**Crystals that contain tin: density and effective hole mass**

The table below lists the density and effective hole mass of 10 crystals that contain tin, calculated with PBE in VASP.

\begin{tabular}{lrrr}
\hline
crystal & structure & density (g/cm³) & hole mass (mₑ) \\
\hline
Ca2SnTeO6 & C2/m & 5.1 & 1.100 \\
CaSnS2 & R-3m & 3.8 & 0.322 \\
SrSn2PbO6 & I-42m & 7.5 & 1.512 \\
Hf2TiSnPb4O12 & Imm2 & 9.1 & 0.628 \\
Ti2SnPbO6 & P4mm & 6.1 & 0.582 \\
Cs2Sn2Br3Cl3 & P4mm & 3.7 & 0.078 \\
SnC7 & P-43m & 5.2 & 0.370 \\
SrSnBi2O6 & R32 & 6.9 & 0.334 \\
GeSnN2 & P2\_1/c & 5.3 & 0.704 \\
Cs2Sn2I3Cl3 & P-4m2 & 3.8 & 0.094 \\
\hline
\end{tabular}

Among these crystals, Cs2Sn2Br3Cl3 has the lowest density (3.7 g/cm³) and Hf2TiSnPb4O12 the highest (9.1 g/cm³). In most cases a crystal with a larger effective hole mass than another also has a higher density. SrSnBi2O6 and Ca2SnTeO6 break the rule: Ca2SnTeO6 has a larger effective hole mass (1.100 mₑ against 0.334 mₑ) and still a lower density (5.1 g/cm³ against 6.9 g/cm³). The 3 crystals that contain lead have a mean density of 7.6 g/cm³, the others one of 4.8 g/cm³. Densities from PBE are usually slightly too low, because its volumes are slightly larger than measured.